The following values of density and mean nearest-neighbour distance for 8 crystals of space group P6_3/mmc are calculated, not measured. The calculations used MACE-MPA-0 as implemented in MACE. The mean atomic mass column is derived from the formula, not from the calculations.

```
crystal	mean atomic mass (u)	density (g/cm³)	mean nearest-neighbour distance (Å)
Ru	101.07	12.030	2.69
BeReN2	55.81	11.108	2.01
MgAlAu2	111.31	10.135	2.72
Pt2Si3	94.88	9.825	2.46
NdAlAu	122.73	8.959	2.87
InGe2N	68.52	6.249	2.47
InNiO3	44.30	6.244	1.98
InFeO3	43.73	5.842	2.05
```

Crystals with a larger mean nearest-neighbour distance generally have a higher mean atomic mass as well, though not without exception. InGe2N does not follow this pattern: its mean nearest-neighbour distance is larger than that of Pt2Si3 (2.47 Å against 2.46 Å), yet its mean atomic mass is lower (68.52 u against 94.88 u). The largest mean nearest-neighbour distance here belongs to NdAlAu (2.87 Å), and the smallest to InNiO3 (1.98 Å).